The table lists mean nearest-neighbour distance and band gap for 10 crystals of space group Fm-3m that contain fluorine. All values were calculated with PBEsol in VASP. With PBEsol, calculated band gaps tend to fall below measured values.

| crystal | mean nearest-neighbour distance (Å) | band gap (eV) |
|---|---|---|
| Cs2HgBiF6 | 2.50 | 0.000 |
| K2CoAgF6 | 2.17 | 0.000 |
| Rb2HgRuF6 | 2.30 | 0.000 |
| Rb2MnHgF6 | 2.26 | 0.000 |
| Cs2NiF6 | 2.09 | 1.645 |
| Cs2PdF6 | 2.20 | 2.259 |
| Cs2PtF6 | 2.23 | 2.702 |
| Rb2NaInF6 | 2.30 | 5.419 |
| K2SnF6 | 2.21 | 5.448 |
| Rb2NaScF6 | 2.25 | 7.057 |

Sorting the table by mean nearest-neighbour distance leaves the band gap without any clear pattern. The mean nearest-neighbour distance barely separates Rb2MnHgF6 (2.26 Å) from Rb2NaScF6 (2.25 Å), whereas the band gap does: 0.000 eV against 7.057 eV.